# Calculated density and volume per atom of crystals of space group Pm that contain phosphorus

The table below lists the density and volume per atom of 20 crystals of space group Pm that contain phosphorus, which we calculate with r2SCAN in VASP 6.6.1. Unlike the other values, the mean atomic mass follows directly from the formula.

| crystal | density (g/cm³) | volume per atom (Å³) | mean atomic mass (u) |
|---|---|---|---|
| Al3InP4 | 3.1 | 21.67 | 40 |
| Al6As4PN | 3.5 | 19.90 | 42 |
| Al4SbAs2P | 3.6 | 23.76 | 51 |
| Al4SbPN2 | 3.7 | 16.17 | 36 |
| Al2InP2N | 3.7 | 18.25 | 41 |
| Nb2VPO10 | 3.7 | 13.65 | 31 |
| Al3InAs3P | 4.0 | 23.47 | 56 |
| AlGa4In3P8 | 4.2 | 22.25 | 56 |
| AlInAsP | 4.3 | 24.18 | 62 |
| Al2GaInAs3P | 4.4 | 23.44 | 62 |
| AlGa2InAs3P | 4.8 | 23.43 | 67 |
| AlIn3SbAsP2 | 4.8 | 27.17 | 79 |
| GaInAsP | 5.0 | 24.17 | 73 |
| Ga2SbP | 5.0 | 24.20 | 73 |
| AlIn7Sb3As2P3 | 5.1 | 29.06 | 90 |
| Ga6As4PN | 5.2 | 20.15 | 64 |
| GaIn3SbAs2P | 5.3 | 27.82 | 90 |
| In6SbAs4P | 5.4 | 29.10 | 95 |
| In6As4PN | 5.6 | 25.47 | 86 |
| TaNb3P3N | 8.0 | 14.67 | 71 |

The density ranges from 3.1 g/cm³ for Al3InP4 to 8.0 g/cm³ for TaNb3P3N. The table shows a tendency for density and mean atomic mass to rise together. One departure is seen for TaNb3P3N, whose density of 8.0 g/cm³ is higher than the 5.1 g/cm³ of AlIn7Sb3As2P3, while its mean atomic mass of 71 u is lower than the 90 u of AlIn7Sb3As2P3. Although AlIn7Sb3As2P3 has the heavier atoms, it has the lower density. Its volume per atom of 29.06 Å³, against 14.67 Å³ for TaNb3P3N, more than makes up for the extra mass. For the 12 crystals that contain aluminium, the mean density is 4.1 g/cm³. For all others it is 5.4 g/cm³. The series Al6As4PN 3.5 g/cm³, Ga6As4PN 5.2 g/cm³, In6As4PN 5.6 g/cm³ replaces one element by the next one down its group, and the density grows each time.